**Computed band gap and density for crystals of 5 elements**

In VASP, with PBEsol, the band gap and density were calculated for 10 crystals of 5 elements, and the table reports the results.

| crystal | structure | band gap (eV) | density (g/cm³) |
|---|---|---|---|
| CuAg2AuPd2Sn2 | Pm | 0.0 | 11.44 |
| Ge2SnPbBi4Te10 | P1 | 0.2 | 7.29 |
| Zr2Hf2Si3GeO16 | P-4m2 | 4.7 | 5.98 |
| Ga3CuAsPTe2 | I2_12_12_1 | 0.2 | 5.49 |
| Li2YSbTe2Se2 | P2/m | 0.6 | 5.25 |
| Mg6Zn4CdHgO12 | P1 | 1.1 | 5.01 |
| Ca2MgBi2H4O10 | P-1 | 1.4 | 4.91 |
| SrCaScVO6 | I-4 | 1.6 | 4.54 |
| NaAlAgBS4 | I-4 | 2.2 | 3.26 |
| NaLi2TaSe3S | Cm | 2.7 | 3.02 |

Where the band gap is larger, the density is usually lower. With a band gap of 4.7 eV, Zr2Hf2Si3GeO16 exceeds Ca2MgBi2H4O10 (1.4 eV) in this respect, yet the density of Zr2Hf2Si3GeO16, 5.98 g/cm³, is higher than that of Ca2MgBi2H4O10, 4.91 g/cm³. The density ranges from 3.02 g/cm³ for NaLi2TaSe3S to 11.44 g/cm³ for CuAg2AuPd2Sn2. These results do not show whether each crystal can be made. Some are known only on paper.